Table entries give the formation energies for 9 crystals that contain silicon. These values come from PBEsol calculations carried out in SIESTA 5.4.2. The mean atomic mass is determined by the formula and does not depend on the calculations.

```
crystal     structure  formation energy (eV/atom)  mean atomic mass (u)
HfPtSi           Pnma                      -1.190                133.89
Hf2SiN4          Imma                      -1.550                 63.01
Ni2SiGe        P2_1/m                      -0.450                 54.53
TiCo2NiSi2     Pmn2_1                      -0.676                 46.77
Si7Ge2SnC2         Cm                       0.256                 40.38
TiVSi2         P2_1/m                      -0.652                 38.74
Si3Ge3N8           R3                      -0.718                 29.59
TiSiC2         P6_3mc                      -0.093                 24.99
SiO2         P4_32_12                      -2.701                 20.03
```

No clear trend connects the mean atomic mass with the formation energy here. Averaged over the 3 crystals that contain germanium, the formation energy is -0.304 eV/atom. The remaining crystals average -1.144 eV/atom.